The following table gives maximum zone-centre phonon frequency without LO shift, minimum direct gap, minimum optical phonon frequency and mean nearest-neighbour distance for 12 crystals of three elements. The values were obtained with PBEsol, as implemented in the unnamed code.

| crystal | max. phonon at Γ, no LO shift (cm⁻¹) | minimum direct gap (eV) | min. optical phonon at Γ (cm⁻¹) | mean nearest-neighbour distance (Å) |
|---|---|---|---|---|
| LiNbO3 (R-3) | 773.68 | 3.97 | 168.2 | 1.936 |
| HfSiO4 (I4_1/a) | 878.00 | 5.00 | 148.6 | 1.736 |
| GeSnO4 (P2/c) | 756.36 | 1.57 | 146.5 | 1.911 |
| ZrTiO4 (Pc) | 767.04 | 2.97 | 134.2 | 1.909 |
| FeAsI (Pmn2_1) | 287.33 | 0.61 | 115.5 | 2.405 |
| ZnSnP2 (I-42d) | 350.10 | 0.80 | 79.7 | 2.400 |
| Mg3BeTe4 (P-43m) | 407.75 | 2.37 | 52.1 | 2.588 |
| LiBiO3 (P2_1/c) | 674.62 | 0.64 | 51.7 | 2.015 |
| CrAg2O4 (Cmcm) | 858.84 | 1.03 | 30.1 | 1.824 |
| MgCd5Te6 (P3m1) | 260.23 | 0.86 | 17.9 | 2.805 |
| CdPbSe2 (P3m1) | 179.11 | 1.52 | 14.1 | 2.703 |
| In2SbCl (Pmn2_1) | 216.30 | 0.50 | 11.4 | 2.703 |

In general, the minimum optical phonon frequency is higher where the maximum zone-centre phonon frequency without LO shift is higher. The tendency fails for CrAg2O4 and FeAsI. Although CrAg2O4 has the higher maximum zone-centre phonon frequency without LO shift, 858.84 cm⁻¹ against 287.33 cm⁻¹, its minimum optical phonon frequency of 30.1 cm⁻¹ is lower than the 115.5 cm⁻¹ of FeAsI. ZnSnP2 and LiBiO3 form another exception. Although LiBiO3 has the higher maximum zone-centre phonon frequency without LO shift of the two, at 674.62 cm⁻¹ compared with 350.10 cm⁻¹, its minimum optical phonon frequency of 51.7 cm⁻¹ is lower than the 79.7 cm⁻¹ of ZnSnP2. In this set, In2SbCl has the lowest minimum optical phonon frequency, 11.4 cm⁻¹, and LiNbO3 the highest, 168.2 cm⁻¹. Averaged over the 6 crystals that contain oxygen, the minimum optical phonon frequency is 113.2 cm⁻¹, compared with 48.5 cm⁻¹ for the rest.